## Calculated volume per atom and density for elemental crystals

The table below lists the volume per atom and density of 15 elemental crystals, all calculated with revPBE in VASP 6.6.1. The densities given here are likely slightly too low, since revPBE usually gives volumes slightly larger than measured.

| crystal | structure | volume per atom (Å³) | density (g/cm³) |
|---|---|---|---|
| Pt | P6_3/mmc | 15.88 | 20.4 |
| Ta | bcc | 18.50 | 16.2 |
| Pd | bcc | 15.79 | 11.2 |
| Ag | C2/c | 18.45 | 9.7 |
| Ni | hcp | 11.13 | 8.8 |
| Te | bcc | 28.97 | 7.3 |
| In | I4/mmm | 28.42 | 6.7 |
| Ge | Cmmm | 19.78 | 6.1 |
| La | P6/mmm | 38.63 | 6.0 |
| V | Pm-3m | 14.97 | 5.7 |
| Y | Pm-3m | 36.23 | 4.1 |
| Si | hcp | 14.46 | 3.2 |
| Sc | I4/mmm | 25.47 | 2.9 |
| Sr | fcc | 57.64 | 2.5 |
| Be | P6/mmm | 8.26 | 1.8 |

At the upper end of the range of density lies Pt with 20.4 g/cm³, and at the lower end Be with 1.8 g/cm³. Comparing the density with the volume per atom across the table reveals no systematic trend. The density follows from the mean atomic mass and the volume per atom: dividing the former, in u, by the latter, in Å³, and multiplying by 1.6605 yields g/cm³.